This table gives calculated band gaps for 12 crystals that contain zirconium. The method is PBEsol, and the calculations were done in ABINIT 10.8.3. Before these calculations, the structures had been relaxed with PBE. The mean atomic mass is given for reference. It is derived from the formula, not computed.

| crystal | mean atomic mass (u) | band gap (eV) |
|---|---|---|
| Zr2HfNi3Sn3 (Imm2) | 99 | 0.5 |
| ZrO2 (I4_1/amd) | 41 | 3.8 |
| ZrHfO4 (P-4m2) | 56 | 4.2 |
| ZrTiSi4 (Amm2) | 42 | 0.0 |
| CaZr2PbO6 (P4/mmm) | 53 | 2.8 |
| ZrPbS3 (P4mm) | 79 | 1.1 |
| ZrTiO4 (P-4m2) | 34 | 2.3 |
| ZrHfNb2N4 (Pmm2) | 64 | 0.0 |
| Zr2NbC3 (Immm) | 52 | 0.0 |
| Zr3V (Fm-3m) | 81 | 0.0 |
| ZrWN2 (P-6) | 76 | 0.0 |
| BaZrAg2Te4 (Cmm2) | 119 | 1.2 |

Crystals that contain oxygen, 4 in all, average 3.3 eV in band gap, against 0.3 eV for the rest. Knowing the band gap of a crystal here says little about its mean atomic mass.